The table collects the calculated gap between filled and empty levels, defect formation energy and maximum shift of a host atom of 11 oxygen interstitials, obtained with r2SCAN as implemented in the unnamed code.

```
crystal	crystal structure	defect	gap between filled and empty levels (eV)	defect formation energy (eV)	max. shift of a host atom (Å)
Si8Ge3Sn	Cm	O interstitial, cell of 25 atoms	0.300	-2.65	0.4
MnCO3	R-3c	O interstitial, cell of 41 atoms	2.795	2.62	0.7
MgIn2S4	spinel	O interstitial, cell of 29 atoms	1.567	-0.44	0.5
Zn4SiGeO8	I-4	O interstitial, cell of 43 atoms	2.600	2.05	0.8
MgZn3Cd2O6	Cm	O interstitial, cell of 37 atoms	1.133	0.77	0.8
ZrO2	Pca2_1	O interstitial, cell of 25 atoms	4.007	7.27	0.6
In2Ge2O7	Fd-3m	O interstitial, cell of 45 atoms	2.310	2.19	0.9
Sr3GeO5	P-43m	O interstitial, cell of 37 atoms	3.030	-0.21	0.1
TiZnO3	R-3	O interstitial, cell of 41 atoms	3.212	1.92	0.6
TiPtGe	R3m	O interstitial, −0.5% biaxial strain in the (111) plane, cell of 25 atoms	0.815	-0.26	0.5
Zn3CdSn2O8	Pm	O interstitial, cell of 29 atoms	1.341	1.51	0.7
```

The largest gap between filled and empty levels in the table is found for the O interstitial in ZrO2 (4.007 eV), and the smallest gap between filled and empty levels for the O interstitial in Si8Ge3Sn (0.300 eV). Crystals with a larger gap between filled and empty levels tend to have a higher defect formation energy as well.

Counter to the trend, the O interstitial in Sr3GeO5 shows a defect formation energy of -0.21 eV, which is lower than the 2.19 eV found for the O interstitial in In2Ge2O7, even though the O interstitial in Sr3GeO5 has the larger gap between filled and empty levels (3.030 eV against 2.310 eV). For the remaining crystals the mean gap between filled and empty levels is 0.894 eV, whereas for the 8 crystals that contain oxygen it is 2.554 eV.

The defect energies are stated for neutral defects, with atoms exchanged with the pure elements.